## Band gap and mean nearest-neighbour distance of single layers that contain sulfur

Each row is one of 9 single layers that contain sulfur, and the columns give its band gap and mean nearest-neighbour distance as calculated with LDA using CP2K 2026.2.

| crystal | band gap (eV) | mean nearest-neighbour distance (Å) |
|---|---|---|
| Zn3SiGe2S9 | 0.000 | 2.288 |
| ZrTiSeS5 | 0.470 | 2.322 |
| Ga5InS6 | 2.441 | 2.327 |
| Ga4Se3S | 2.127 | 2.389 |
| GaSBr | 1.348 | 2.429 |
| TiSnSe3S | 0.000 | 2.493 |
| Zr3Se4S2 | 0.422 | 2.580 |
| In12TeSe10S | 1.649 | 2.612 |
| Sn2Se3S | 0.704 | 2.633 |

Start with the extremes: the mean nearest-neighbour distance is largest for Sn2Se3S, at 2.633 Å, and smallest for Zn3SiGe2S9, at 2.288 Å. The band gap does not follow the mean nearest-neighbour distance in any clear way here.